## Formation energy and band gap for a set of crystals that contain aluminium

The table below lists the formation energy and band gap of 10 crystals that contain aluminium, calculated with PBE in Quantum ESPRESSO. The column for the mean atomic mass is derived from the formula of each crystal rather than from the calculations.

\begin{tabular}{lrrrr}
\hline
crystal & structure & formation energy (eV/atom) & mean atomic mass (u) & band gap (eV) \\
\hline
V3Al3N8 & R-3m & -0.7856 & 24.70 & 0.326 \\
Sc4AlGa3N8 & P-4 & -1.0951 & 33.00 & 2.547 \\
AlGa2N3 & I-4m2 & -0.7554 & 34.74 & 2.252 \\
Al3Co & R-3m & -0.1535 & 34.97 & 0.000 \\
Al3GaIn2P3N3 & Cm & -0.4676 & 42.94 & 0.828 \\
Al6Cu2Ru & P-3m1 & -0.2358 & 43.34 & 0.000 \\
AlNiCu & I-4m2 & 0.0239 & 49.74 & 0.000 \\
TiNbAl4CuRu & Pmm2 & -0.3095 & 51.66 & 0.000 \\
Al4GaAs5 & I-4 & -0.4624 & 55.23 & 1.434 \\
AlCuAg2 & Pmm2 & -0.0476 & 76.57 & 0.000 \\
\hline
\end{tabular}

The mean band gap is 1.765 eV for the 4 crystals that contain gallium and 0.054 eV for those that do not. As a general tendency, rather than a rule, the crystals with a higher formation energy are those with a smaller band gap. Compared with V3Al3N8, Al4GaAs5 has the higher formation energy (-0.4624 eV/atom against -0.7856 eV/atom) and nevertheless the larger band gap (1.434 eV against 0.326 eV), contrary to the tendency. It should be borne in mind that these calculations cannot show whether every crystal considered here can be made. Some are known only as hypothetical structures.